The formation energies of 11 crystals of four elements were computed at the rVV10 level with Quantum ESPRESSO. The table below gives the results. The mean atomic masses were derived from the formulas alone.

```
crystal             mean atomic mass (u)  formation energy (eV/atom)
InGeBiTe4 (R3m)                    129.5                      -0.183
LaPbPI2 (P-6m2)                    126.2                      -0.690
SnPbTeC (R3m)                      116.4                       0.738
InGe2SbTe5 (P3m1)                  113.3                      -0.139
SnSb2Te2Se2 (R3m)                  110.8                      -0.246
SnBiSbSe4 (R3m)                    109.3                      -0.362
GeBi2Sb2Se7 (P3m1)                 107.2                      -0.306
GePbTeC (R3m)                      104.9                       0.692
InBiTeS2 (Pm)                      103.1                      -0.409
Pb4NClF4 (Cm)                       95.4                      -1.501
SiPbTeC (R3m)                       93.7                       0.613
```

The formation energy and the mean atomic mass showed no evident connection across these crystals.